The following table gathers 13 crystals of space group Pna2_1, together with their volume per atom and formation energy as calculated at the PET-MAD-S 1.6 level in UPET 0.3.1. Unlike the other columns, the mean atomic mass was not calculated but simply follows from the formula of each crystal.

| crystal | volume per atom (Å³) | mean atomic mass (u) | formation energy (eV/atom) |
|---|---|---|---|
| CdSb2 | 35.730 | 119 | -0.05 |
| MgSiSb2 | 30.250 | 74 | -0.10 |
| CdP2 | 23.378 | 58 | -0.20 |
| MgSiAs2 | 23.575 | 51 | -0.41 |
| ScInN2 | 14.988 | 47 | -1.02 |
| InAlN2 | 12.711 | 42 | -0.87 |
| ZnP2 | 19.692 | 42 | -0.34 |
| ZnGeN2 | 11.346 | 42 | -0.38 |
| MgGeN2 | 11.760 | 31 | -0.77 |
| ZnSiN2 | 10.279 | 30 | -1.00 |
| MgSiP2 | 21.083 | 29 | -0.52 |
| MgSiN2 | 10.613 | 20 | -1.39 |
| BeSiN2 | 8.311 | 16 | -1.43 |

As a rule, though not without exceptions, the crystals whose formation energy is higher are also those whose volume per atom is larger. Contrary to this tendency, ZnGeN2 has a higher formation energy than ScInN2 (-0.38 eV/atom against -1.02 eV/atom), while its volume per atom is smaller (11.346 Å³ against 14.988 Å³).

Averaged over the 7 crystals that contain nitrogen, the formation energy comes to -0.98 eV/atom, compared with -0.27 eV/atom for the rest of the table. The formation energy is highest for CdSb2, at -0.05 eV/atom, and lowest for BeSiN2, at -1.43 eV/atom.